**Distance to the site's neighbours and change in volume per atom of point defects in crystals that contain zinc**

We calculated the distance to the site's neighbours and change in volume per atom of 16 point defects in crystals that contain zinc with r2SCAN+D3(BJ), using the unnamed code. The results are given in the table.

```
crystal,crystal structure,defect,mean distance to neighbours (Å),change in volume (%)
Mg3ZnHg2S6,P3m1,"Li-doped, cell of 36 atoms",2.383,-1.781
ZnSn3O4,I4mm,"Al-doped, cell of 32 atoms",1.808,-1.614
ZnCuAgSnTe4,I-4,"In-doped, cell of 32 atoms",2.795,-0.510
ZnGeAs2,I-42d,"Si-doped, cell of 40 atoms",2.362,-0.478
ZnSnP2,I-42d,"Mg-doped, cell of 40 atoms",2.503,-0.458
ZnCd5Te5S,P3m1,"In-doped, cell of 36 atoms",2.800,0.830
ZnAg2SiS4,Pc,"Se-doped, cell of 32 atoms",2.502,0.879
ZnTe,zinc blende,"Nb-doped, cell of 32 atoms",2.759,1.345
Zn3CdSe2S2,Cm,"In-doped, +2.4% biaxial strain in the (11-20) plane, cell of 32 atoms",2.660,1.370
Zn3N2,Ia-3,"In-doped, cell of 40 atoms",2.180,2.402
ZnSnAs2,I-42d,"In-doped, cell of 32 atoms",2.627,2.543
ZnO,wurtzite,"Sn-doped, cell of 36 atoms",2.176,2.630
MgZnO2,P-4m2,"In-doped, cell of 32 atoms",2.099,2.839
ZnS,P6_3mc,6.25% In,2.569,2.865
MgZnCdO3,P3m1,"Cl-doped, cell of 36 atoms",2.544,3.055
Cu2ZnSnSe4,I-4,"As-doped, cell of 32 atoms",2.635,3.759
```

The distance to the site's neighbours is largest for In-doped ZnCd5Te5S and smallest for Al-doped ZnSn3O4. We find no clear link between the change in volume per atom and the distance to the site's neighbours here. The mean distance to the site's neighbours is 2.157 Å over the 4 crystals that contain oxygen and 2.565 Å over the remaining ones. In-doped MgZnO2 and ZnS with 6.25% In are close in change in volume per atom (2.839 %, 2.865 %) but not in distance to the site's neighbours (2.099 Å, 2.569 Å).